Using MACE 0.3.16 with MACE-MPA-0+D3(BJ), we computed the surface energy and mean nearest-neighbour distance of 15 films with (010) faces. The table gives the values.

```
crystal	crystal structure	film	surface energy (J/m²)	mean nearest-neighbour distance (Å)
K3Na2Cl5(010)	Immm	6.1 Å	0.25	2.95
Al4SbAs3(010)	Cm	6.2 Å	0.81	2.45
ZnCdO2(010)	Pmc2_1	12.1 Å	1.00	2.03
Ta2O5(010)	Cmmm	6.5 Å	0.92	1.93
AlInCu2O4(010)	C2/m	4.6 Å	1.24	1.87
ZrO2(010)	P2_1/c	5.2 Å	2.53	2.00
LaSbO4(010)	Pbcn	12.9 Å	1.33	2.04
Mg5ZnO6(010)	Cmmm	19.0 Å	1.17	2.10
LiGaO2(010)	Pna2_1	9.6 Å	1.53	1.85
BaS2(010)	C2/c	9.6 Å	0.78	2.44
ZrTiPb2O6(010)	Amm2	16.1 Å	0.99	2.05
CdSb(010)	Pbca	8.3 Å	0.58	2.80
Ga3AsP2(010)	Imm2	11.7 Å	1.02	2.36
LuSc2N3(010)	Immm	9.2 Å	1.79	2.20
Ge2SnN4(010)	P2_1/m	6.4 Å	1.69	1.83
```

The surface energy was highest for ZrO2(010) (2.53 J/m²) and lowest for K3Na2Cl5(010) (0.25 J/m²). In most cases, the crystals with the higher surface energy showed the smaller mean nearest-neighbour distance. LuSc2N3(010) and Ta2O5(010) went against the tendency. The surface energy was higher for LuSc2N3(010) (1.79 J/m²) than for Ta2O5(010) (0.92 J/m²), while the mean nearest-neighbour distance of LuSc2N3(010) (2.20 Å) was larger than that of Ta2O5(010) (1.93 Å). The trend also failed for ZrO2(010) and LiGaO2(010). Although ZrO2(010) had a higher surface energy than LiGaO2(010) (2.53 J/m² vs. 1.53 J/m²), the mean nearest-neighbour distance of ZrO2(010) (2.00 Å) was larger than that of LiGaO2(010) (1.85 Å).